Results for crystals of space group Cm: minimum direct gaps

The following 9 crystals of space group Cm were calculated with WC in GPAW 26.7.0, and the table gives their minimum direct gaps. Geometry relaxation had been carried out with r2SCAN and was not repeated here. Mean atomic masses follow from the formula of each crystal and are not results of the calculations.

```
crystal,minimum direct gap (eV),mean atomic mass (u)
GaAlN2,3.0,31
Al2Ga3InN6,1.6,38
Al4SbP3,0.7,40
AlGa3InN5,1.4,42
AlGaInN3,1.3,42
SiGe,1.0,50
AlGaInP3,1.5,51
AlGaInAs3,0.5,73
AlGaInSb3,0.2,96
```

The minimum direct gap ranges from 0.2 eV for AlGaInSb3 to 3.0 eV for GaAlN2. The mean atomic mass and the minimum direct gap broadly move in opposite directions: a higher mean atomic mass usually comes with a smaller minimum direct gap. The tendency does not hold for AlGaInP3 compared with Al4SbP3. With a higher mean atomic mass (51 u, against 40 u for Al4SbP3), AlGaInP3 has a larger minimum direct gap, 1.5 eV against 0.7 eV. For the 4 crystals in the table that contain nitrogen, the minimum direct gap averages 1.8 eV. The remaining crystals average 0.8 eV.